# Computed formation energy and band gap in crystals that contain selenium

The table below lists the formation energy and band gap of 10 crystals that contain selenium, which I calculated with AM05 in Quantum ESPRESSO.

| crystal | structure | formation energy (eV/atom) | band gap (eV) |
|---|---|---|---|
| Ca4TeSe3 | Pm-3m | −1.89 | 1.800 |
| Mg4TeSe3 | Pm-3m | −1.09 | 1.272 |
| Sc2SeO2 | I4/mmm | −2.88 | 1.134 |
| BaAg2Se2 | P-3m1 | −0.86 | 0.616 |
| Mg2Hg2SeS3 | P3m1 | −0.69 | 0.492 |
| Zn2Hg2SeS3 | P3m1 | −0.39 | 0.178 |
| Zn4TeSe3 | Pm-3m | −0.30 | 0.000 |
| Cd4TeSe3 | Pm-3m | −0.39 | 0.000 |
| HgPbSeS | P4/mmm | −0.25 | 0.000 |
| Cd2Hg2SeS3 | P3m1 | −0.35 | 0.000 |

Among the 4 crystals that contain sulfur, the band gap averages 0.167 eV. Among the others it averages 0.804 eV. Where the band gap is larger, the formation energy is mostly lower. I would point to Ca4TeSe3 and Sc2SeO2 as a case that goes against this. Although Ca4TeSe3 has the larger band gap (1.800 eV, compared with 1.134 eV), its formation energy (−1.89 eV/atom) is higher than that of Sc2SeO2 (−2.88 eV/atom).